## Results for crystals that contain lanthanum: volume per atom and density

Listed below are the volume per atom and density of 17 crystals that contain lanthanum, as calculated with PBE in VASP 6.6.1. No calculation is involved in the mean atomic mass. It is fixed by the formula.

```
crystal   structure  mean atomic mass (u)  volume per atom (Å³)  density (g/cm³)
LaAl3N2       P-3m1                    41                  19.8             3.46
La3Al4As      Pm-3m                    75                  30.0             4.16
La3Si2Br     P6/mmm                    92                  36.2             4.23
LaAl3N2        R-3m                    41                  15.3             4.47
LaO4           R-3m                    41                  14.7             4.59
LaY4F        P4/mmm                    86                  30.1             4.72
LaBe2          Pmmn                    52                  17.6             4.94
LaSc      CsCl type                    92                  30.5             5.00
La3Hf2C4     P6/mmm                    91                  28.6             5.30
La2ZrO4       P-3m1                    62                  18.2             5.64
LaF5          F-43m                    39                  11.4             5.66
LaTe4         F-43m                   130                  37.8             5.70
LaH            Immm                    70                  18.2             6.37
La2O3          C2/m                    65                  17.0             6.38
LaLu2N3      I4/mmm                    88                  21.4             6.86
La2NbO3       P-4m2                    70                  16.7             6.94
LaW3F         Pm-3m                   142                  23.2            10.14
```

Crystals with a higher mean atomic mass mostly have a larger volume per atom as well. An exception: La2NbO3 has a mean atomic mass of 70 u and LaAl3N2 (P-3m1) one of 41 u, so the mean atomic mass of La2NbO3 is higher. Even so, the volume per atom of La2NbO3 (16.7 Å³) is smaller than that of LaAl3N2 (P-3m1) (19.8 Å³). The mean volume per atom is 16.6 Å³ for the 4 crystals that contain oxygen and 24.6 Å³ for all others.